VASP 6.6.1 calculations with r2SCAN give the ionisation energy and minimum direct gap of the 10 films with (0001) faces that contain oxygen listed here. The calculations use structures previously relaxed with PBE.

```
crystal        crystal structure                    film  ionisation energy (eV)  minimum direct gap (eV)
Y2O3(0001)                  R-3c                  15.2 Å                   3.634                     2.97
Si2SO3(0001)                   –   7 Å, S at the surface                   7.451                     3.30
Si2SeO3(0001)                  –  7 Å, Se at the surface                   6.745                     2.79
Rh2O3(0001)                 R-3c                   9.3 Å                   5.167                     0.69
GeO2(0001)                P3_221                   5.8 Å                   8.576                     2.53
SiO2(0001)                P3_221                  11.0 Å                   8.758                     4.17
MgSiO3(0001)                 R-3                   9.2 Å                   5.405                     4.89
MgO(0001)               P6_3/mmc                   8.5 Å                   5.825                     4.07
Lu2O3(0001)                P-3m1                  17.3 Å                   6.925                     4.59
Al2O3(0001)                 R-3c                   4.4 Å                   5.844                     4.05
```

The ionisation energy ranges from 3.634 eV for Y2O3(0001) to 8.758 eV for SiO2(0001). No clear trend links the ionisation energy to the minimum direct gap for these crystals.